Listed below are 18 crystals of two elements together with their densities. These values were obtained from PBE0 calculations in VASP. The mean atomic mass is included for reference. It is determined by the formula, not by the calculations.

```
crystal    structure  mean atomic mass (u)  density (g/cm³)
KI       zinc blende                  83.0              2.2
SrCl2       fluorite                  52.8              3.1
AlN      zinc blende                  20.5              3.3
MgO        rock salt                  20.2              3.6
AlN        rock salt                  20.5              4.2
SrO         P6_3/mmc                  51.8              4.2
CdS      zinc blende                  72.2              4.7
BaTe       rock salt                 132.5              5.0
SrO        rock salt                  51.8              5.0
CdS        rock salt                  72.2              5.9
GaAs       rock salt                  72.3              6.4
MnSi       CsCl type                  41.5              6.6
InSb3          Fm-3m                 120.0              7.9
PbTe       rock salt                 167.4              8.1
HfGe       CsCl type                 125.6             11.1
PtSe         WC type                 137.0             12.3
PtSe       rock salt                 137.0             12.7
CuAu          P4/mmm                 130.3             14.6
```

Of the crystals in the table, CuAu has the highest density, at 14.6 g/cm³, and KI has the lowest, at 2.2 g/cm³. The data indicate that density and mean atomic mass tend to increase together. A higher density is mostly accompanied by a higher mean atomic mass. The tendency is not followed by MnSi and KI. Here MnSi has the higher density, 6.6 g/cm³ compared with 2.2 g/cm³, while its mean atomic mass of 41.5 u is lower than the value of 83.0 u for KI. Density is mean atomic mass over volume per atom, so KI can be less dense than MnSi while having heavier atoms. Its volume per atom of 62.4 Å³, against 10.5 Å³ for MnSi, explains the difference. Another case of this kind is found in CuAu and PbTe. The density of CuAu, 14.6 g/cm³, is higher than that of PbTe, 8.1 g/cm³. Nevertheless, the mean atomic mass of CuAu (130.3 u) is lower than that of PbTe (167.4 u). The lower density of PbTe relative to CuAu, despite its heavier atoms, is explained by volume. Each atom of PbTe occupies 34.4 Å³, compared with 14.8 Å³ in CuAu.